Listed below are 19 crystals of three elements together with their density and volume per atom. These quantities were computed with rev-vdW-DF2, and the calculations were run in VASP. The mean atomic mass requires no calculation of the crystal, since it is fixed by the chemical formula.

```
crystal,mean atomic mass (u),density (g/cm³),volume per atom (Å³)
HfNbN2 (P4/mmm),74.9,11.079,11.22
B2SbN3 (P-3m1),30.9,4.189,12.25
MgAl2H8 (P-3m1),7.8,1.046,12.46
GeSnO3 (C2/m),47.9,5.775,13.76
KGaO2 (P4/mmm),35.2,3.936,14.85
NbFeS4 (P2/m),46.2,4.389,17.47
W2SeS3 (P-3m1),90.5,8.070,18.62
MoSeS (R3m),69.0,6.008,19.07
VMo3Se8 (Imm2),80.9,6.624,20.28
TaWSe4 (P-3m1),113.4,8.827,21.34
PdBrCl (R-3m),73.9,5.527,22.21
MnAsSe3 (C2/m),73.4,5.424,22.46
ZrPtSe4 (P-3m1),100.4,7.265,22.94
HfPtSe4 (P2/m),114.9,8.238,23.16
GeBi2S4 (R-3m),88.4,6.289,23.34
GeSnSe2 (Pmn2_1),87.3,5.703,25.43
ReMoTe4 (P2_1/m),132.1,8.582,25.56
BiSb3Te6 (Cm),134.0,6.703,33.19
LiGaI4 (P-4m2),97.4,4.670,34.63
```

Crystals with a higher mean atomic mass generally have a larger volume per atom as well, although the relation is not strict. HfNbN2 and NbFeS4 do not follow the tendency. The mean atomic mass is 74.9 u for HfNbN2 and 46.2 u for NbFeS4, so higher for HfNbN2, while the volume per atom of HfNbN2 (11.22 Å³) is smaller than that of NbFeS4 (17.47 Å³).

Another exception concerns W2SeS3, whose mean atomic mass of 90.5 u is higher than the 73.4 u of MnAsSe3, while its volume per atom of 18.62 Å³ is nonetheless smaller than the 22.46 Å³ of MnAsSe3. The values of the volume per atom span the interval between 11.22 Å³, found for HfNbN2, and 34.63 Å³, found for LiGaI4.